Calculated mean nearest-neighbour distance, density and band gap of crystals of space group C2/m that contain oxygen

Listed here are 8 crystals of space group C2/m that contain oxygen with their mean nearest-neighbour distance, density and band gap, all calculated with PBE using Quantum ESPRESSO.

| crystal | mean nearest-neighbour distance (Å) | density (g/cm³) | band gap (eV) |
|---|---|---|---|
| Hf3TiO8 | 2.027 | 8.075 | 2.547 |
| HfTiZn2O6 | 1.959 | 5.905 | 2.361 |
| HfIrRu2O8 | 1.987 | 8.571 | 0.000 |
| Si3CO8 | 1.651 | 3.878 | 3.163 |
| MgMoPb2O6 | 2.087 | 8.073 | 1.443 |
| Na2VPtO4 | 1.948 | 5.360 | 0.000 |
| Sr2MgB2O6 | 1.672 | 4.095 | 4.626 |
| Sr6ZnRu2O12 | 2.118 | 5.541 | 0.000 |

The mean nearest-neighbour distances and densities broadly rise together: crystals with a larger mean nearest-neighbour distance mostly show a higher density. One departure from the tendency involves Sr6ZnRu2O12 and HfIrRu2O8. Although Sr6ZnRu2O12 has the larger mean nearest-neighbour distance of the two, at 2.118 Å against 1.987 Å, its density of 5.541 g/cm³ is lower than the 8.571 g/cm³ of HfIrRu2O8. The mean nearest-neighbour distance ranges from 1.651 Å for Si3CO8 to 2.118 Å for Sr6ZnRu2O12.

With PBE, calculated volumes are generally slightly above the measured values, so the densities come out slightly low.